We consider 9 crystals of space group P3m1 that contain phosphorus. Their elastic constant C33, elastic constant C13 and volume per atom were calculated at the PET-OMAD-S level with UPET 0.3.1 and are listed in the table.

\begin{tabular}{lrrr}
\hline
crystal & C33 (GPa) & C13 (GPa) & volume per atom (Å³) \\
\hline
Nb6WP5C2 & 446.85 & 152.0 & 14.1 \\
Al5InP3N3 & 234.46 & 75.3 & 15.6 \\
Mg2BeAsP & 75.98 & 52.2 & 17.6 \\
Al6AsP5 & 153.10 & 43.6 & 20.8 \\
AlGa2P3 & 156.95 & 41.5 & 20.2 \\
AlIn2AsP2 & 126.01 & 37.2 & 24.5 \\
AlGa5In2P8 & 158.67 & 37.2 & 21.5 \\
Mg2CdAsP & 93.35 & 34.0 & 20.4 \\
In3Sb2P & 87.07 & 28.1 & 31.4 \\
\hline
\end{tabular}

The largest volume per atom in the table belongs to In3Sb2P (31.4 Å³), and the smallest to Nb6WP5C2 (14.1 Å³). In general, the elastic constant C13 is lower where the volume per atom is larger, with some exceptions. AlIn2AsP2 runs against this trend. Its volume per atom is larger than that of Mg2CdAsP (24.5 Å³ against 20.4 Å³), yet its elastic constant C13 is higher (37.2 GPa against 34.0 GPa). The 4 crystals that contain indium have a mean volume per atom of 23.2 Å³, the others one of 18.6 Å³.